Listed below are 9 point defects in crystals that contain lithium with their maximum gap near the Fermi level and maximum atomic spin moment, all calculated with LDA using Quantum ESPRESSO 7.5. Structure relaxation had been done separately with PBEsol.

| crystal | crystal structure | defect | max. gap near the Fermi level (eV) | max. spin moment of an atom (μB) |
|---|---|---|---|---|
| Na2LiN3O6 | Imm2 | Na vacancy, cell of 23 atoms | 1.570 | 0.1 |
| Li3BS3 | Pnma | Ge-doped, cell of 28 atoms | 1.607 | 0.2 |
| LiNO3 | R-3c | N vacancy, cell of 39 atoms | 1.116 | 0.3 |
| Li2AlGaO4 | C2/m | Al vacancy, cell of 31 atoms | 4.592 | 0.3 |
| Li4PH | I4_1/a | C-doped, cell of 24 atoms | 0.560 | 0.4 |
| Li2SiO3 | Cmc2_1 | Si vacancy, cell of 35 atoms | 4.082 | 0.5 |
| LiNbO3 | R-3 | Nb vacancy, cell of 39 atoms | 2.718 | 0.8 |
| Li3CrO4 | Pmn2_1 | 6.25% F | 2.605 | 1.3 |
| Li2AlFeO4 | Pmn2_1 | S-doped, cell of 32 atoms | 0.695 | 3.6 |

Within this table, the maximum gap near the Fermi level cannot be read from the maximum atomic spin moment. The values of maximum gap near the Fermi level span from 4.592 eV for the Al vacancy in Li2AlGaO4 down to 0.560 eV for C-doped Li4PH.